## Crystals of space group Fddd and their calculated volume per atom and band gap

This table holds calculated values of the volume per atom and band gap for 18 crystals of space group Fddd, obtained with PBE in Quantum ESPRESSO. The mean atomic mass in the table is not a result of the calculations but follows from the formula. Volumes from PBE tend to exceed measured ones a little, which makes the densities slightly too low.

```
crystal    volume per atom (Å³)  band gap (eV)  mean atomic mass (u)
BaC8                     12.487           0.00                    26
In2Ir                    20.533           0.00                   141
TiSi2                    14.175           0.00                    35
AuHO                     11.592           0.00                    71
HfSi2                    16.230           0.00                    78
TiGe2                    16.163           0.00                    64
RbRu2Ge2                 22.285           0.00                    87
KC8                      12.721           0.00                    15
ScHO                     11.352           1.67                    21
NaH2N                    12.817           1.88                    10
InHO                     12.265           2.01                    44
YHO                      14.220           2.21                    35
LaHO                     17.581           2.25                    52
K2TaAgS4                 29.155           2.48                    62
Rb2TaAgS4                31.462           2.54                    73
Cs2TaAgS4                34.443           2.59                    85
Na2SeO4                  14.646           3.45                    27
Na2SO4                   13.228           5.00                    20
```

The volume per atom ranges from 11.352 Å³ for ScHO to 34.443 Å³ for Cs2TaAgS4. The table shows a general tendency for the mean atomic mass to increase along with the volume per atom, although not in every case. The tendency does not hold for Na2SeO4 and AuHO. With 14.646 Å³ against 11.592 Å³, Na2SeO4 has the larger volume per atom, yet its mean atomic mass is lower: 27 u against 71 u.